Reading a table of volume per atom and minimum optical phonon frequency for crystals of space group Pm-3m

We calculated the volume per atom and minimum optical phonon frequency of 6 crystals of space group Pm-3m with optB88-vdW, running the calculations in CP2K. The table gathers the results.

```
crystal  volume per atom (Å³)  min. optical phonon at Γ (cm⁻¹)
Ti3AuC                 14.560                              121
Ti3TlC                 15.468                              139
Cd4Te3S                27.375                              -79
La3InN                 27.601                               80
Ba3GeS4                31.206                             -200
Ba3PbS4                32.312                              -94
```

A crystal with a larger volume per atom will, more often than not, have a lower minimum optical phonon frequency. Ti3TlC and Ti3AuC run against this tendency. Ti3TlC has the larger volume per atom of the two (15.468 Å³ and 14.560 Å³), while its minimum optical phonon frequency is higher (139 cm⁻¹ and 121 cm⁻¹). Newcomers are often puzzled by negative phonon frequencies in tables like this one. By convention, a negative entry marks an imaginary frequency, and an imaginary frequency tells us the structure cannot be stable in this form.